Results for films that contain lanthanum: surface energy and mean nearest-neighbour distance

Below are 9 films that contain lanthanum. Their surface energy and mean nearest-neighbour distance come from calculations with PET-OMat-S+D3(BJ), run in UPET.

| crystal | crystal structure | film | surface energy (J/m²) | mean nearest-neighbour distance (Å) |
|---|---|---|---|---|
| Na2LaLuS4(010) | C2/m | 10.1 Å | 1.0 | 2.69 |
| LaCl3(0001) | P6_3/m | 6.6 Å | 0.5 | 2.79 |
| LaAlO3(100) | I4/mcm | 8.1 Å | 1.6 | 1.97 |
| La2ZnP2Te(11-20) | P-6m2 | 6.9 Å | 0.8 | 2.59 |
| LaZnSbO(100) | P4/nmm | 4.2 Å | 0.8 | 2.44 |
| NaLaTe2(10-10) | R-3m | 5.3 Å | 0.7 | 3.03 |
| LaLuO3(11-20) | P3m1 | 7.5 Å | 1.3 | 2.18 |
| LaGdO3(11-20) | P3m1 | 5.7 Å | 1.4 | 2.22 |
| LaScO3(001) | Pnma | 8.5 Å | 1.4 | 2.12 |

The mean nearest-neighbour distance and the surface energy tend to move in opposite directions. A crystal with a larger mean nearest-neighbour distance usually has a lower surface energy. Na2LaLuS4(010) and LaZnSbO(100) go against this tendency. Na2LaLuS4(010) has the larger mean nearest-neighbour distance of the two (2.69 Å and 2.44 Å), but its surface energy of 1.0 J/m² is higher than that of LaZnSbO(100), which is 0.8 J/m². The largest mean nearest-neighbour distance in this set belongs to NaLaTe2(10-10), and the smallest mean nearest-neighbour distance belongs to LaAlO3(100). Their values are 3.03 Å and 1.97 Å.